Minimum direct gaps of crystals that contain strontium: calculated values

Below are 7 crystals that contain strontium. Their minimum direct gaps were computed at the DD-r2SCANH level with VASP. Before these calculations, all structures had been relaxed with HSE06. The mean atomic mass is not a calculated result. It follows directly from the chemical formula.

```
crystal             mean atomic mass (u)  minimum direct gap (eV)
BaSrScSbO6 (R3)                    48.77                    6.580
SrZnO2 (R-3m)                      46.25                    5.728
BaSrScNbO6 (R3)                    45.88                    5.080
SrCaSn2O6 (P4/mmm)                 46.11                    4.619
BaSrScBiO6 (R3)                    57.49                    4.407
SrTaNO2 (P4mm)                     62.91                    3.193
SrAu2SiS4 (I222)                   79.74                    3.061
```

The minimum direct gap ranges from 3.061 eV for SrAu2SiS4 to 6.580 eV for BaSrScSbO6. So BaSrScSbO6 has the largest value, and SrAu2SiS4 has the smallest. There is a general trend between the mean atomic mass and the minimum direct gap. It is not strict, but a higher mean atomic mass mostly means a smaller minimum direct gap.

An example against the trend is BaSrScSbO6 compared with BaSrScNbO6. With 48.77 u against 45.88 u, BaSrScSbO6 has the higher mean atomic mass. Its minimum direct gap, however, is larger: 6.580 eV against 5.080 eV. Consider only the 3 crystals that contain scandium. Their mean minimum direct gap comes to 5.356 eV. The remaining crystals give a mean of 4.150 eV.